### Results for point defects in crystals that contain titanium: defect formation energy, outward shift of the neighbours and density of states near the Fermi level

This table holds defect formation energy, outward shift of the neighbours and density of states near the Fermi level of 8 point defects in crystals that contain titanium, each computed with PBEsol using VASP 6.6.1.

| crystal | crystal structure | defect | defect formation energy (eV) | mean outward shift of neighbours (Å) | DOS within 0.4 eV of the Fermi level (states/eV per atom) |
|---|---|---|---|---|---|
| TiAl4Cu | Cmmm | Ti-on-Al antisite (site 5 of 5), cell of 24 atoms | 0.637 | -0.1 | 0.51 |
| Ti2AlCu | Pmmm | Ti-on-Cu antisite, cell of 32 atoms | 0.793 | 0.0 | 1.01 |
| TiH | rock salt | Ti vacancy, cell of 53 atoms | 0.856 | 0.1 | 0.85 |
| TiAlCu6 | Pmm2 | Cu vacancy (site 1 of 4), cell of 31 atoms | 1.157 | 0.0 | 0.48 |
| TiMo3N4 | P6_3/mmc | N vacancy (next to 6 Mo), cell of 31 atoms | 2.185 | 0.0 | 0.44 |
| TiNbCN | I-4m2 | N vacancy (next to 2 Nb and 4 Ti), cell of 31 atoms | 2.443 | 0.1 | 0.36 |
| Ti3NbO8 | Cmmm | O vacancy (site 2 of 3), cell of 23 atoms | 5.553 | 0.4 | 0.49 |
| Ti2NbWO8 | Cmmm | O vacancy (next to 2 Ti and 1 W), cell of 23 atoms | 5.932 | -0.2 | 0.47 |

Where the density of states near the Fermi level is higher, the defect formation energy is lower in most cases. Not every pair follows this. For the O vacancy in Ti3NbO8 the density of states near the Fermi level is 0.49 states/eV per atom, for the N vacancy in TiMo3N4 it is 0.44 states/eV per atom, yet the defect formation energy of the O vacancy in Ti3NbO8, at 5.553 eV, is higher than the 2.185 eV of the N vacancy in TiMo3N4. Of the entries, 3 contain niobium. Their defect formation energy averages 4.643 eV, that of the others 1.126 eV. Defect energies are for neutral defects, with atoms exchanged with the pure elements.